## Point defects in crystals that contain copper: density of states near the Fermi level and distance to the site's neighbours from calculation

The table below lists the density of states near the Fermi level and distance to the site's neighbours of 15 point defects in crystals that contain copper, all calculated with PBEsol in the unnamed code.

```
crystal      crystal structure                             defect  DOS within 0.4 eV of the Fermi level (states/eV per atom)  mean distance to neighbours (Å)
Cu3SbSe4                 I-42m                           16.7% Pb                                                       0.53                            2.872
Li4In2CoCu                 R3m         Ni-doped, cell of 32 atoms                                                       0.54                            2.578
ZrTiCu2                     Cm                             25% Ag                                                       0.96                            2.709
Mg6CuSb                   Amm2                           4.17% Cd                                                       0.34                            3.070
Cu3SbS4                  I-42m                              25% N                                                       0.49                            1.958
Cu3Sn                 P6_3/mmc         Au-doped, cell of 24 atoms                                                       0.26                            2.755
CuTe                         –  Sb-doped, sheet, cell of 32 atoms                                                       0.32                            2.674
CuPt7                    Fm-3m         Pd-doped, cell of 32 atoms                                                       1.17                            2.740
AlCuPt2                 P4/mmm         Si-doped, cell of 32 atoms                                                       0.21                            2.672
Al6Cu3IrRu4               Amm2                           8.33% Ga                                                       0.50                            2.754
CaCu2O3                   Pmmn                            16.7% H                                                       0.23                            1.625
Ni2Cu3                    R-3m                           12.5% Pt                                                       0.79                            2.531
CuAu5Sn6                  C2/m         Cd-doped, cell of 36 atoms                                                       0.39                            2.881
Cu4O3                 I4_1/amd                            8.33% N                                                       0.40                            1.859
MgCu2O3                   Pmmn          C-doped, cell of 48 atoms                                                       0.38                            1.928
```

As far as this table goes, distance to the site's neighbours and density of states near the Fermi level appear unrelated. Across the table, densities of states near the Fermi level run from 0.21 states/eV per atom for Si-doped AlCuPt2 to 1.17 states/eV per atom for Pd-doped CuPt7. The distance to the site's neighbours of Au-doped Cu3Sn is 2.755 Å, almost that of Pd-doped CuPt7, 2.740 Å. Their densities of states near the Fermi level, 0.26 states/eV per atom and 1.17 states/eV per atom, are clearly apart.